The following table holds the Young's modulus, bulk modulus and density of 16 crystals that contain gold. All values come from calculations with MACE-MPA-0 in MACE 0.3.16.

| crystal | structure | Young's modulus (GPa) | bulk modulus (GPa) | density (g/cm³) |
|---|---|---|---|---|
| Na12CuAgAu2O8 | Amm2 | 41.02 | 37.17 | 3.671 |
| Cs2AuPI6 | P4/mmm | 23.86 | 17.28 | 5.189 |
| Zr4CuAuSe8 | F-43m | 37.78 | 68.62 | 6.076 |
| GaAuGeTe2Se2 | C2 | 35.88 | 28.61 | 6.171 |
| LaAuS2 | Pnnm | 40.18 | 45.66 | 6.430 |
| Ta2Au2P3Cl3 | Amm2 | 58.68 | 57.83 | 8.079 |
| AgAuSb3 | C2 | 33.90 | 60.23 | 8.701 |
| Al2AuBi2 | C2/c | 34.62 | 54.69 | 9.061 |
| ScAu2BiO4 | P-3m1 | 74.04 | 98.87 | 9.133 |
| CoAgAu2Sn4 | P2/m | 64.08 | 74.15 | 9.804 |
| InAu2Sn2Pb | R3m | 37.45 | 56.26 | 9.907 |
| NiAuSnBi | P3m1 | 76.27 | 82.79 | 11.110 |
| AgAuBi2 | Immm | 31.88 | 52.68 | 11.370 |
| La2AgAu4Pb | R-3m | 33.38 | 67.36 | 11.883 |
| AuPd3Pt | Pmmm | 131.26 | 162.21 | 14.792 |
| AgAu3 | Cu3Au type | 65.96 | 117.61 | 16.098 |

The Young's modulus spans from 23.86 GPa for Cs2AuPI6 to 131.26 GPa for AuPd3Pt. Crystals with a higher bulk modulus mostly have a higher Young's modulus as well. A comparison of La2AgAu4Pb and Na12CuAgAu2O8 runs against this tendency. La2AgAu4Pb has the higher bulk modulus of the two (67.36 GPa against 37.17 GPa), while its Young's modulus (33.38 GPa) is lower than that of Na12CuAgAu2O8 (41.02 GPa).